Listed here are 8 crystals of space group P4/mmm with their effective hole mass, effective electron mass and minimum direct gap, as calculated with PBEsol in CP2K 2026.2. The structures used here had been relaxed beforehand with PBE, not with the method of the calculations themselves. The mean atomic mass in the table is not a result of the calculations. It follows directly from the formula.

```
crystal     hole mass (mₑ)  electron mass (mₑ)  mean atomic mass (u)  minimum direct gap (eV)
LuYAl2O6             0.728                0.44                 41.38                      3.5
Ca2TaAlO6            1.298                0.41                 38.41                      2.3
ZrTiPb2O6            0.433                0.26                 64.95                      2.1
Sr3HfTi2O9           1.385                0.61                 45.41                      2.1
Sr2TaAlO6            1.322                0.42                 47.92                      1.7
Ba2TaAlO6            1.441                0.42                 57.86                      1.4
Mg2HfTiO6            1.607                0.26                 37.10                      1.1
ScAlBi2O6            1.563                0.15                 58.59                      0.9
```

On the whole, the minimum direct gap is smaller where the effective hole mass is larger. Ca2TaAlO6 has a larger effective hole mass than ZrTiPb2O6 (1.298 mₑ against 0.433 mₑ), yet its minimum direct gap is larger: 2.3 eV against 2.1 eV.